For 18 crystals of four elements, the Debye temperature, formation energy and elastic constant C44 listed here were calculated with PET-OMAD-S, using UPET. Whether every one of these crystals can be made is not something these calculations reveal, and some exist only on paper.

```
crystal      structure  elastic Debye temperature (K)  formation energy (eV/atom)  C44 (GPa)
ZrTa3Al2C2        P3m1                          446.2                     −0.6220     127.76
GaIn2AsP2        I-4m2                          286.9                     −0.2362      40.09
Nb3V3GaGe           R3                          360.7                     −0.2434      63.66
NaSc2HgTe4      P4/mmm                          208.8                     −0.8239      13.64
Zr2AlRh4Pb        R-3m                          215.5                     −0.7526      20.11
Al2Ga4Sb3P3       P3m1                          294.9                     −0.1860      26.56
MgBeCdS3          P3m1                          303.2                     −0.9471      14.19
Ga3InTl2P6       P-4m2                          279.9                     −0.1302      42.28
ZrHf2C2N          I4mm                          550.2                     −1.3610     133.67
Mg3CdTeS3         P3m1                          241.2                     −1.0411      12.58
Hf2Si4Ge3C3       P3m1                          298.0                      0.0608      32.22
Al2In2SbAs3        R3m                          265.1                     −0.2162      24.08
AlGaHgS4           I-4                          266.4                     −0.7155      31.68
Zn2BeSeS2         P3m1                          365.6                     −0.8018      31.26
Y2ScInN4           R3m                          561.5                     −1.3957      86.76
SrCuPdGe2        I-4m2                          282.8                     −0.5659      39.75
LuYGaN3           P3m1                          360.0                     −1.1656      65.63
MgCdHgSe3         P3m1                          166.6                     −0.6541      11.42
```

With 133.67 GPa, ZrHf2C2N has the highest elastic constant C44 in the table, and MgCdHgSe3 has the lowest, at 11.42 GPa. A higher Debye temperature is, for the most part, accompanied by a higher elastic constant C44.

For MgBeCdS3, the Debye temperature of 303.2 K exceeds the 279.9 K of Ga3InTl2P6, yet its elastic constant C44 is lower, 14.19 GPa against 42.28 GPa, contrary to the trend. The 3 crystals that contain carbon have a mean elastic constant C44 of 97.88 GPa, the others one of 34.91 GPa.